# Crystals that contain oxygen: isotopically pure lattice thermal conductivity at 300 K, effective hole mass and effective electron mass

For 7 crystals that contain oxygen, the table gives the isotopically pure lattice thermal conductivity at 300 K, effective hole mass and effective electron mass as calculated with PBEsol using VASP.

| crystal | lattice thermal conductivity at 300 K, single isotopes (W/(m K)) | hole mass (mₑ) | electron mass (mₑ) |
|---|---|---|---|
| Hf3GeO8 (Pmmm) | 12.0 | 2.0 | 0.35 |
| NaAlO2 (P4_12_12) | 4.8 | 2.4 | 0.42 |
| Li8PtO6 (R-3) | 4.5 | 2.5 | 2.99 |
| GeSnO4 (Cmmm) | 31.1 | 1.3 | 0.19 |
| LiPbBO4 (I-4) | 6.7 | 2.6 | 0.59 |
| MgZnO2 (P6_3mc) | 38.8 | 0.7 | 0.24 |
| LaScO3 (P-6m2) | 9.9 | 1.5 | 0.52 |

Of the crystals listed, MgZnO2 has the highest isotopically pure lattice thermal conductivity at 300 K, at 38.8 W/(m K), and Li8PtO6 the lowest, at 4.5 W/(m K). A higher isotopically pure lattice thermal conductivity at 300 K mostly goes with a smaller effective electron mass. Compared with NaAlO2, LiPbBO4 has the higher isotopically pure lattice thermal conductivity at 300 K (6.7 W/(m K) against 4.8 W/(m K)) and still the larger effective electron mass (0.59 mₑ against 0.42 mₑ).